For 10 crystals of space group Cmc2_1, the table gives the net spin moment per atom outside the frozen 4f shells and formation energy obtained from PBE calculations in VASP. Unlike the other columns, the mean atomic mass comes from the formula rather than from the calculations.

```
crystal      net moment per atom, without frozen 4f (μB)  formation energy (eV/atom)  mean atomic mass (u)
Ba2PrNiSe5                                           0.1                       -1.72                    97
Er2V3Sn5                                             0.7                       -0.11                   108
Tb2GaFe3Sn4                                          0.0                       -0.22                   103
Dy4Zn4FeGe6                                          0.2                       -0.51                    94
Nd2Cr2GeS8                                           0.5                       -1.32                    56
Ba2TmCoTe5                                           0.1                       -1.36                   127
Ba2HoVTe5                                            0.2                       -1.46                   125
Ho3MnSe6                                             0.4                       -1.72                   102
Nd2NiP2                                              0.0                       -1.20                    82
SrHoNiAs2                                            0.0                       -1.02                    92
```

No clear link between the mean atomic mass and the formation energy appears among these crystals. Nearly equal in mean atomic mass, at 103 u and 102 u, Tb2GaFe3Sn4 and Ho3MnSe6 still differ clearly in formation energy, at -0.22 eV/atom and -1.72 eV/atom. The 3 crystals that contain barium have a mean formation energy of -1.51 eV/atom, the others one of -0.87 eV/atom.